Computed elastic constant C11 and maximum zone-centre phonon frequency without LO shift across crystals that contain hafnium

Calculations with PBE+D3(BJ) in the unnamed code provided the elastic constant C11 and maximum zone-centre phonon frequency without LO shift of 9 crystals that contain hafnium, which are summarized in the table below.

| crystal | structure | C11 (GPa) | max. phonon at Γ, no LO shift (cm⁻¹) |
|---|---|---|---|
| Hf2CS2 | I4/mmm | 297.8 | 587 |
| HfSnS4 | P-3m1 | 135.9 | 353 |
| Hf4SeS7 | P3m1 | 140.2 | 328 |
| Hf3Se2S4 | P-3m1 | 128.2 | 324 |
| HfSeS | P3m1 | 130.4 | 302 |
| HfTiSe4 | P-3m1 | 113.3 | 289 |
| Hf2TiSe6 | P-3m1 | 114.1 | 279 |
| Zr3HfSe8 | P-3m1 | 115.9 | 255 |
| ZrHf2Te3Se3 | P3m1 | 84.0 | 245 |

The elastic constant C11 and the maximum zone-centre phonon frequency without LO shift tend to rise together: a higher elastic constant C11 usually comes with a higher maximum zone-centre phonon frequency without LO shift. Not every pair follows the rule. For Zr3HfSe8 the elastic constant C11 is 115.9 GPa and for HfTiSe4 it is 113.3 GPa, yet the maximum zone-centre phonon frequency without LO shift of Zr3HfSe8 (255 cm⁻¹) is lower than that of HfTiSe4 (289 cm⁻¹).

The maximum zone-centre phonon frequency without LO shift ranges from 245 cm⁻¹ for ZrHf2Te3Se3 to 587 cm⁻¹ for Hf2CS2. If the table is split into the 5 crystals that contain sulfur and the remainder, the mean maximum zone-centre phonon frequency without LO shift is 379 cm⁻¹ in the first group and 267 cm⁻¹ in the second.